## Calculated density of states near the Fermi level and defect formation energy of molybdenum vacancies

Quantum ESPRESSO 7.5 calculations with PBEsol gave the density of states near the Fermi level and defect formation energy of the 9 molybdenum vacancies tabulated below.

| crystal | crystal structure | defect | DOS within 0.4 eV of the Fermi level (states/eV per atom) | defect formation energy (eV) |
|---|---|---|---|---|
| TaMoC2 | P-6m2 | Mo vacancy, cell of 35 atoms | 0.455 | 6.16 |
| WMoC | P3m1 | Mo vacancy, cell of 26 atoms | 0.460 | 2.83 |
| RuMo | WC type | Mo vacancy, +1.6% biaxial strain in the (0001) plane, cell of 35 atoms | 1.051 | 2.82 |
| MoB2 | R-3m | Mo vacancy, cell of 23 atoms | 0.293 | 2.34 |
| TaMo3N4 | P-6m2 | Mo vacancy (site 1 of 2), cell of 31 atoms | 0.331 | 1.89 |
| TaW2MoN4 | P3m1 | Mo vacancy, cell of 31 atoms | 0.519 | 1.38 |
| NbMo3N4 | P-6m2 | Mo vacancy (site 2 of 2), cell of 31 atoms | 0.357 | 1.18 |
| WMo3N4 | P-6m2 | Mo vacancy (site 2 of 2), cell of 31 atoms | 0.375 | 0.12 |
| W2MoN3 | P-6m2 | Mo vacancy, cell of 23 atoms | 0.460 | −0.77 |

The Mo vacancy in TaMoC2 has the highest defect formation energy in the table (6.16 eV), the Mo vacancy in W2MoN3 the lowest defect formation energy (−0.77 eV). Across these crystals, defect formation energy and density of states near the Fermi level vary without a clear connection. The Mo vacancy in WMoC and the Mo vacancy in RuMo have nearly the same defect formation energy (2.83 eV and 2.82 eV) but clearly different density of states near the Fermi level (0.460 states/eV per atom and 1.051 states/eV per atom). All defects are neutral. Their energies are for atoms exchanged with the pure elements.